## Crystals that contain germanium: transverse speed of sound, formation energy and shear modulus

What follows is a table of 9 crystals that contain germanium. For each, the transverse speed of sound, formation energy and shear modulus come from calculations with PBEsol, carried out in the unnamed code.

```
crystal               transverse speed of sound (km/s)  formation energy (eV/atom)  shear modulus (GPa)
MoSiGe (P4/nmm)                                    4.6                       -0.42               164.92
WMoSiGe3 (Cm)                                      4.0                       -0.22               159.39
Si6GeSn3C2 (P3)                                    3.6                        0.19                59.27
Ga4SiGeS2 (I-4)                                    2.9                       -0.29                35.86
ZnGeSbP (I2_12_12_1)                               2.6                       -0.03                35.16
Ca2GeO4 (P2_1/c)                                   3.1                       -2.61                34.80
ZrGeO4 (C2/m)                                      2.4                       -2.52                28.95
ZnAg2GeTe2Se2 (P1)                                 1.7                       -0.20                17.37
Ag2GeTeS2 (Imm2)                                   1.7                       -0.16                15.90
```

No crystal here exceeds MoSiGe in shear modulus, which reaches 164.92 GPa, and none falls below Ag2GeTeS2, at 15.90 GPa. As a rule of thumb, the transverse speed of sound follows the shear modulus here. A crystal whose shear modulus is higher mostly has a transverse speed of sound that is higher. Compare Ga4SiGeS2 and Ca2GeO4: the shear modulus is higher for Ga4SiGeS2 (35.86 GPa, against 34.80 GPa), while the transverse speed of sound is lower (2.9 km/s, against 3.1 km/s). Of the crystals in the table, 4 contain silicon. Their mean shear modulus is 104.86 GPa, against 26.44 GPa for the others. One limitation applies throughout: calculations like these do not establish that each crystal can be made, and some are purely hypothetical.